The following table holds 11 tin-doped crystals together with their distance to the site's neighbours and density of states near the Fermi level, all calculated by me with PBEsol in the unnamed plane-wave code.

```
crystal     crystal structure                      defect  mean distance to neighbours (Å)  DOS within 0.4 eV of the Fermi level (states/eV per atom)
CoSi2                fluorite  Sn-doped, cell of 24 atoms                            2.630                                                       0.23
PdSe2                    Pa-3  Sn-doped, cell of 24 atoms                            2.827                                                       0.57
Zr2GaFe3             P6_3/mmc  Sn-doped, cell of 36 atoms                            2.583                                                       0.71
HfTaNbC3                 I4mm  Sn-doped, cell of 30 atoms                            2.287                                                       0.29
NiSb                NiAs type  Sn-doped, cell of 32 atoms                            2.615                                                       0.51
Hf3Si2                 P4/mbm  Sn-doped, cell of 30 atoms                            2.819                                                       0.65
Al2Pt            antifluorite  Sn-doped, cell of 48 atoms                            2.768                                                       0.36
CaCdBiF                P4/nmm  Sn-doped, cell of 32 atoms                            2.879                                                       0.12
Hf2SiGeTe2              P-4m2  Sn-doped, cell of 24 atoms                            2.970                                                       0.28
Al6Ga2P3N5                R3m  Sn-doped, cell of 48 atoms                            2.533                                                       0.18
Zr3AlIn2               P4/mmm  Sn-doped, cell of 24 atoms                            3.024                                                       0.67
```

Among these crystals, the density of states near the Fermi level of Sn-doped Zr2GaFe3 is highest, at 0.71 states/eV per atom, while that of Sn-doped CaCdBiF is lowest, at 0.12 states/eV per atom. Sorting the crystals by distance to the site's neighbours does not bring their density of states near the Fermi level into any recognisable order.